**Crystals of space group P3m1 compared by density and birefringence**

The density and birefringence of 14 crystals of space group P3m1 were calculated with the unnamed code at the r2SCAN level and are collected in the table.

| crystal | density (g/cm³) | birefringence, extraordinary less ordinary index |
|---|---|---|
| Rb2KTa2NbO9 | 6.8 | -0.065 |
| Al2BN3 | 3.3 | -0.034 |
| ScAl2N3 | 3.3 | -0.020 |
| Al2AsP | 3.1 | 0.000 |
| Al3As2P | 3.3 | 0.002 |
| ScAl3Ga2N6 | 4.3 | 0.002 |
| Mg8Se3S5 | 2.6 | 0.003 |
| MgS | 2.1 | 0.005 |
| ZnS | 4.1 | 0.007 |
| Zn2BeSe2S | 4.6 | 0.009 |
| Mg2TeS | 3.1 | 0.017 |
| Zn7CdS8 | 4.2 | 0.023 |
| GeC | 5.9 | 0.035 |
| SiC | 3.2 | 0.045 |

Across these crystals, the birefringence shows no clear trend with the density. Splitting the table, the 3 crystals that contain nitrogen give a mean birefringence of -0.017, the remainder 0.007.